## Results for crystals with the hcp structure: Fermi velocity and density of states near the Fermi level

The table below lists Fermi velocity and density of states near the Fermi level for 6 crystals with the hcp structure. All values were calculated at the revPBE level with FLEUR MaX-R8.1. The crystal structures had been relaxed with PBE before these calculations.

| crystal | mean Fermi velocity (×10⁵ m/s) | DOS within 0.2 eV of the Fermi level (states/eV per atom) |
|---|---|---|
| Ru | 6.685 | 0.8 |
| Os | 7.731 | 0.6 |
| Zr | 2.935 | 1.0 |
| Hf | 3.687 | 0.8 |
| Ag | 13.228 | 0.3 |
| Nb | 4.600 | 1.4 |

The density of states near the Fermi level and the Fermi velocity broadly move in opposite directions: a higher density of states near the Fermi level usually comes with a lower Fermi velocity. Nb and Zr do not follow this tendency. Nb has the higher density of states near the Fermi level (1.4 states/eV per atom against 1.0 states/eV per atom), but its Fermi velocity (4.600 ×10⁵ m/s) is higher than that of Zr (2.935 ×10⁵ m/s). The highest density of states near the Fermi level in the table belongs to Nb (1.4 states/eV per atom), the lowest to Ag (0.3 states/eV per atom).